**Computed mean nearest-neighbour distance and density of states near the Fermi level for a set of crystals that contain niobium**

Calculated values of mean nearest-neighbour distance and density of states near the Fermi level are given for 13 crystals that contain niobium. All calculations were carried out in CP2K 2026.2 at the rev-vdW-DF2 level.

| crystal | mean nearest-neighbour distance (Å) | DOS within 0.2 eV of the Fermi level (states/eV per atom) |
|---|---|---|
| NbGe (zinc blende) | 2.54 | 1.1 |
| NbRe2 (I4/mmm) | 2.73 | 0.8 |
| HfTiNb2N4 (P2/m) | 2.17 | 0.4 |
| TiNbVSi6 (P2) | 2.53 | 0.3 |
| TaNb2C3 (Immm) | 2.23 | 0.3 |
| Ti3Nb (Cu3Au type) | 2.90 | 1.6 |
| NbMoSe2S2 (Cm) | 2.48 | 0.5 |
| NbAl (I4_1/amd) | 2.79 | 0.6 |
| NbAg (Pmma) | 2.77 | 0.6 |
| Nb2Si (antifluorite) | 2.61 | 0.7 |
| NbSnSe3S (P3m1) | 2.67 | 0.6 |
| ScNbS4 (P2/m) | 2.48 | 0.1 |
| Ti3Nb (I4/mmm) | 2.78 | 1.7 |

Of all entries, Ti3Nb (I4/mmm) has the highest density of states near the Fermi level, at 1.7 states/eV per atom, and ScNbS4 the lowest, at 0.1 states/eV per atom. Crystals with a higher density of states near the Fermi level tend to have a larger mean nearest-neighbour distance as well. Against this tendency, the mean nearest-neighbour distance of NbGe (2.54 Å) is smaller than that of NbAl (2.79 Å), even though the density of states near the Fermi level of NbGe (1.1 states/eV per atom) is higher than that of NbAl (0.6 states/eV per atom). Another exception is given by HfTiNb2N4 and ScNbS4. Although the density of states near the Fermi level of HfTiNb2N4 is higher than that of ScNbS4 (0.4 states/eV per atom against 0.1 states/eV per atom), the mean nearest-neighbour distance of HfTiNb2N4 is smaller (2.17 Å against 2.48 Å).